Table of outward shift of the neighbours and maximum shift of a host atom for point defects in crystals that contain sulfur

For 7 point defects in crystals that contain sulfur, outward shift of the neighbours and maximum shift of a host atom were calculated with PET-OMat-S+D3(BJ) in UPET and are tabulated below.

\begin{tabular}{lrrrr}
\hline
crystal & crystal structure & defect & mean outward shift of neighbours (Å) & max. shift of a host atom (Å) \\
\hline
Mo2TeS3 & P3m1 & S-on-Mo antisite (next to 3 S and 3 Te), cell of 24 atoms & 0.09 & 0.1 \\
LiNbS2 & P6\_3/mmc & Nb vacancy, cell of 31 atoms & -0.02 & 0.1 \\
Cd4TeSeS2 & R3m & Se-on-S antisite (site 2 of 2), cell of 32 atoms & 0.08 & 0.1 \\
MgZn2S3 & P3m1 & S vacancy (site 1 of 6), cell of 35 atoms & -0.23 & 0.5 \\
HfSnS4 & P-3m1 & S vacancy (next to 3 Sn), cell of 23 atoms & 0.00 & 0.7 \\
PtSnSeS3 & P3m1 & Se vacancy, cell of 23 atoms & -0.15 & 1.2 \\
InS & R3m & In vacancy (site 2 of 2), cell of 27 atoms & -0.54 & 1.3 \\
\hline
\end{tabular}

Broadly, a crystal with a larger maximum shift of a host atom has a smaller outward shift of the neighbours. Compared with the Nb vacancy in LiNbS2, the S vacancy in HfSnS4 has a larger maximum shift of a host atom (0.7 Å, 0.1 Å) and still a larger outward shift of the neighbours (0.00 Å, −0.02 Å).